# Table of density of states near the Fermi level, shear modulus and transverse speed of sound for crystals that contain germanium

The following 11 crystals that contain germanium were calculated with PBEsol in GPAW, and the table gives their density of states near the Fermi level, shear modulus and transverse speed of sound.

| crystal | DOS within 0.2 eV of the Fermi level (states/eV per atom) | shear modulus (GPa) | transverse speed of sound (km/s) |
|---|---|---|---|
| MoSiGe (C2/m) | 0.1 | 166.1 | 4.634 |
| VWSi3Ge (P4mm) | 0.3 | 162.2 | 4.481 |
| V2GeC (R3m) | 0.7 | 114.8 | 4.141 |
| TiTaSi2Ge2 (F222) | 0.3 | 114.2 | 3.772 |
| NiRu2Si2Ge (P4/mmm) | 0.4 | 83.5 | 3.094 |
| Fe3Ge2 (P-6m2) | 0.8 | 76.7 | 3.114 |
| Si3Ge3SnC (Cm) | 0.2 | 58.1 | 3.541 |
| SiGe4Sn3 (P-43m) | 0.0 | 35.6 | 2.598 |
| SiGe2Pb (P-4m2) | 0.1 | 30.1 | 2.220 |
| GeSn (P-3m1) | 0.2 | 21.8 | 1.978 |
| NiGe (CsCl type) | 0.5 | 16.7 | 1.388 |

- Crystals with a higher shear modulus tend to have a higher transverse speed of sound as well, though not in every case.
- The tendency does not hold for NiRu2Si2Ge compared with Si3Ge3SnC. With a higher shear modulus (83.5 GPa, against 58.1 GPa for Si3Ge3SnC), NiRu2Si2Ge has a lower transverse speed of sound, 3.094 km/s against 3.541 km/s.
- MoSiGe has the highest shear modulus in this set (166.1 GPa). The lowest value is that of NiGe (16.7 GPa).